Minimum direct gap and electron affinity for a set of films that contain nitrogen

For 9 films that contain nitrogen, the minimum direct gap and electron affinity were calculated with PBE using GPAW. The results are collected in the following table. The structures used here are those obtained from a relaxation with PBEsol.

| crystal | crystal structure | film | minimum direct gap (eV) | electron affinity (eV) |
|---|---|---|---|---|
| Ba9Sc2GaN9(0001) | – | 8 Å, Sc at the surface | 0.686 | 1.97 |
| Si2CN4(100) | Aea2 | 13.8 Å | 3.722 | 2.70 |
| AlN(10-10) | wurtzite | 13.5 Å | 2.867 | 2.89 |
| AlGaB2N4(010) | Cm | 7.1 Å | 2.095 | 3.14 |
| ScAl2InN4(11-20) | P3m1 | 8.3 Å | 1.457 | 3.32 |
| GaN(110) | zinc blende | 8.1 Å | 1.757 | 4.14 |
| SiGeN2O(010) | Cc | 5.6 Å | 2.171 | 4.24 |
| Si2GeN4(010) | P2_1/m | 6.0 Å | 1.691 | 4.48 |
| Ge2SiN4(010) | P2_1/m | 7.6 Å | 1.039 | 4.82 |

- The largest electron affinity in the table belongs to Ge2SiN4(010), at 4.82 eV. The smallest belongs to Ba9Sc2GaN9(0001), at 1.97 eV.
- For these crystals, knowing the electron affinity gives little indication of the minimum direct gap.
- The mean electron affinity is 4.51 eV among the 3 crystals that contain germanium and 3.03 eV among those that do not.